The mean nearest-neighbour distance, lattice parameter c and density given here for 6 crystals of space group C2/c that contain oxygen come from vdW-DF-cx calculations in SIESTA.

```
crystal   mean nearest-neighbour distance (Å)  c (Å)  density (g/cm³)
ZrMo2O8                                1.8420  7.462            4.769
Ta2O5                                  1.9013  5.512            8.826
Mn2CrO4                                1.9440  5.974            5.048
Li2TiO3                                1.9951  5.035            3.493
Li2ZrO3                                2.1050  5.377            4.163
BaCaPdO3                               2.1723  5.405            5.976
```

The lattice parameter c ranges from 5.035 Å for Li2TiO3 to 7.462 Å for ZrMo2O8. Crystals with a larger lattice parameter c mostly have a smaller mean nearest-neighbour distance. The tendency fails for BaCaPdO3 compared with Li2TiO3: lattice parameter c 5.405 Å against 5.035 Å, yet mean nearest-neighbour distance 2.1723 Å against 1.9951 Å, so its mean nearest-neighbour distance is larger despite its larger lattice parameter c.